**Calculated ionisation energy, band gap and electron affinity of films that contain lanthanum**

This table holds ionisation energy, band gap and electron affinity for 11 films that contain lanthanum. The calculations used LDA as implemented in CP2K. The structures were relaxed beforehand with PBE.

```
crystal         crystal structure    film  ionisation energy (eV)  band gap (eV)  electron affinity (eV)
LaYO3(010)                 P2_1/m   5.7 Å                     4.2           2.54                    1.62
LaInCu2O4(010)               C2/m   7.3 Å                     4.7           1.30                    3.38
LaB5C(110)                   P4mm   5.9 Å                     5.1           0.24                    4.84
La2SO6(001)                  C2/c  12.1 Å                     5.1           4.05                    1.09
LaOF(110)            half-Heusler   8.2 Å                     5.2           4.00                    1.22
LaAl2BiO6(100)              I-42m   5.4 Å                     5.3           3.13                    2.21
La2MgTiO6(010)             P2_1/c   5.7 Å                     5.5           3.20                    2.26
La2O3(0001)                 P-3m1  18.5 Å                     5.9           3.84                    2.08
KLaTi2O6(100)               I-42m  11.1 Å                     6.3           2.28                    3.99
LaAlO3(100)                I4/mcm  10.8 Å                     6.5           3.49                    3.00
LaBO3(010)                 P2_1/m  10.3 Å                     6.6           3.82                    2.79
```

Crystals with a larger electron affinity mostly have a smaller band gap. LaBO3(010) and LaYO3(010) break the trend. With 2.79 eV, the electron affinity of LaBO3(010) is larger than the 1.62 eV of LaYO3(010). The band gap of LaBO3(010) is larger, though: 3.82 eV against 2.54 eV.